We ran r2SCAN in GPAW 26.7.0 on 10 crystals that contain aluminium. What came out is the volume per atom, effective electron mass and formation energy you see in the table. Everything is calculated except the mean atomic mass. That one you read off the formula.

| crystal | mean atomic mass (u) | volume per atom (Å³) | electron mass (mₑ) | formation energy (eV/atom) |
|---|---|---|---|---|
| Al6As5P (P3m1) | 47.29 | 22.54 | 0.3 | -0.6506 |
| Al4As3P (I-42m) | 45.46 | 22.33 | 0.3 | -0.6629 |
| AlTlTe2 (I4/mcm) | 121.64 | 31.87 | 0.4 | -0.5609 |
| Sc2Al2InN5 (C2/m) | 32.87 | 10.43 | 0.5 | -1.3035 |
| Al3GaSb2As2 (Cmm2) | 68.00 | 25.98 | 0.1 | -0.3920 |
| Al4In2P5N (Cm) | 42.20 | 20.23 | 0.2 | -0.5433 |
| TaAlO4 (Cmmm) | 45.32 | 10.36 | 0.9 | -3.1339 |
| Al4AsP3 (P-43m) | 34.47 | 21.14 | 0.3 | -0.7207 |
| Al2GaInN4 (P-42m) | 36.82 | 11.91 | 0.2 | -0.9140 |
| ZrAl2PbO6 (I-42m) | 44.84 | 10.39 | 1.0 | -2.7849 |

Put the formation energy next to the volume per atom. Mostly, when one goes up, so does the other. Here's an exception. The formation energy of Al4In2P5N, -0.5433 eV/atom, is higher than the -0.6506 eV/atom of Al6As5P. Even so, the volume per atom of Al4In2P5N is smaller: 20.23 Å³, where Al6As5P has 22.54 Å³.